For 9 crystals that contain iridium the density of states near the Fermi level, Fermi velocity and volume per atom were computed with LDA, using Quantum ESPRESSO, and the results are listed below. LDA usually gives volumes slightly smaller than measured ones, and so densities that are slightly too high.

```
crystal    structure  DOS within 0.2 eV of the Fermi level (states/eV per atom)  mean Fermi velocity (×10⁵ m/s)  volume per atom (Å³)
Al2Ir         P4/mmm                                                        0.3                           8.615                16.484
NbAl2Ir       P4/mmm                                                        0.5                           4.852                14.727
ZrIr3     Cu3Au type                                                        0.7                           5.347                14.950
TiAlAgIr       F-43m                                                        0.8                           2.758                14.612
NbIrRu2       P4/mmm                                                        0.9                           4.954                14.131
NiIrRu2        P-6m2                                                        1.0                           4.140                12.673
Ir2SiGe      Heusler                                                        1.1                           3.220                13.543
CoIrRu          P3m1                                                        1.2                           4.134                12.475
TiAgIrRu        P3m1                                                        1.3                           2.586                14.531
```

If you compare volumes per atom and densities of states near the Fermi level, the crystals with the larger volumes per atom mostly have the lower densities of states near the Fermi level. An example that does not fit is TiAgIrRu against NiIrRu2: 14.531 Å³ against 12.673 Å³ in volume per atom, but 1.3 states/eV per atom against 1.0 states/eV per atom in density of states near the Fermi level, so the density of states near the Fermi level of TiAgIrRu is higher. TiAlAgIr and TiAgIrRu almost match in volume per atom (14.612 Å³, 14.531 Å³), and still the density of states near the Fermi level separates them clearly (0.8 states/eV per atom, 1.3 states/eV per atom).